In this exercise we look at 13 crystals of space group R3m. For each one, the Young's modulus, bulk modulus and maximum zone-centre phonon frequency without LO shift were calculated with rVV10, using the unnamed code.

```
crystal      Young's modulus (GPa)  bulk modulus (GPa)  max. phonon at Γ, no LO shift (cm⁻¹)
GeBi2Te2S2                    45.7               33.78                                 221.0
ReSeS                         47.2               45.51                                 336.6
ScSbTe2Se                     49.2               34.92                                 231.1
Sc2TeSe2                      51.6               35.55                                 264.5
SnSb2Te2Se2                   51.7               35.91                                 169.7
GeSb2Se4                      57.0               39.00                                 199.0
GeSb2S4                       58.1               39.62                                 277.6
MoTe2                         60.9               40.11                                 268.8
WTe2                          64.4               40.51                                 227.5
MoSe2                         76.0               49.98                                 327.3
WSe2                          80.5               51.33                                 287.0
WS2                           95.1               59.88                                 412.1
WO2                          158.5              111.71                                 694.0
```

There is a clear tendency here: where the bulk modulus is higher, the maximum zone-centre phonon frequency without LO shift is usually higher too. A departure from this is found for GeSb2Se4 and ScSbTe2Se. Although the bulk modulus of GeSb2Se4 is higher (39.00 GPa versus 34.92 GPa), its maximum zone-centre phonon frequency without LO shift is lower (199.0 cm⁻¹ versus 231.1 cm⁻¹). In the sequence WO2 694.0 cm⁻¹, WS2 412.1 cm⁻¹, WSe2 287.0 cm⁻¹, WTe2 227.5 cm⁻¹, only one element is replaced by the next one down its group, and each step lowers the maximum zone-centre phonon frequency without LO shift. Of all the crystals listed, WO2 has the highest maximum zone-centre phonon frequency without LO shift, 694.0 cm⁻¹, while SnSb2Te2Se2 has the lowest, 169.7 cm⁻¹. Splitting the table helps here. The 4 crystals that contain tungsten average 405.1 cm⁻¹ in maximum zone-centre phonon frequency without LO shift, while the rest average 255.1 cm⁻¹.